### Overview of formation energy and mean nearest-neighbour distance in crystals that contain zinc

This table collects calculated formation energy and mean nearest-neighbour distance for 10 crystals that contain zinc, obtained with PBE in ABINIT 10.8.3.

<table>
<tr><th>crystal</th><th>structure</th><th>formation energy (eV/atom)</th><th>mean nearest-neighbour distance (Å)</th></tr>
<tr><td>MgZnO2</td><td>P-4m2</td><td>-2.00</td><td>1.990</td></tr>
<tr><td>Zn2Cd3HgS6</td><td>P3m1</td><td>-0.59</td><td>2.464</td></tr>
<tr><td>ZnHgBiBr</td><td>P3m1</td><td>-0.17</td><td>2.740</td></tr>
<tr><td>KZnF3</td><td>cubic perovskite</td><td>-2.59</td><td>2.232</td></tr>
<tr><td>ZnS</td><td>P6_3mc</td><td>-0.82</td><td>2.357</td></tr>
<tr><td>TiZnIr2</td><td>Heusler</td><td>-0.69</td><td>2.653</td></tr>
<tr><td>MgZnF4</td><td>I4_1md</td><td>-2.90</td><td>2.030</td></tr>
<tr><td>Mg3ZnS4</td><td>P-43m</td><td>-1.27</td><td>2.412</td></tr>
<tr><td>ScZn2Au</td><td>Heusler</td><td>-0.46</td><td>2.782</td></tr>
<tr><td>ZnO</td><td>zinc blende</td><td>-1.40</td><td>1.997</td></tr>
</table>

Crystals with a higher formation energy mostly have a larger mean nearest-neighbour distance as well, though not without exception. Against this tendency, MgZnO2 combines a higher formation energy than MgZnF4 (-2.00 eV/atom against -2.90 eV/atom) with a mean nearest-neighbour distance that is smaller (1.990 Å against 2.030 Å). The highest formation energy in the table belongs to ZnHgBiBr (-0.17 eV/atom), the lowest to MgZnF4 (-2.90 eV/atom). The 3 crystals that contain magnesium have a mean formation energy of -2.06 eV/atom, the others a mean of -0.96 eV/atom.